The table lists ionisation energy and interlayer binding energy for 7 sheets that contain tellurium. All values were calculated with rev-vdW-DF2 in Quantum ESPRESSO.

```
crystal                             form  ionisation energy (eV)  binding energy of the two layers (J/m²)
PbBi2Te4            parallel, Te over Te                     5.4                                   0.1707
GeBi2Te4            parallel, Te over Te                     5.3                                   0.1871
MoTe2               parallel, Te over Te                     5.1                                   0.2075
PbSb2Te4            parallel, Te over Sb                     5.0                                   0.2981
SnBiSbTe4        turned 180°, Te over Sb                     5.0                                   0.3096
WTe2                parallel, Te over Te                     4.9                                   0.2074
SnSb2Te4   parallel, Te over a deeper Te                     4.9                                   0.3519
```

Split the table by whether the crystals contain bismuth. The 3 that do have a mean ionisation energy of 5.2 eV. The others average 5.0 eV. A higher ionisation energy mostly goes with a lower interlayer binding energy in this table. Compare PbSb2Te4 with WTe2. PbSb2Te4 has the higher ionisation energy (5.0 eV against 4.9 eV), but its interlayer binding energy is higher (0.2981 J/m² against 0.2074 J/m²).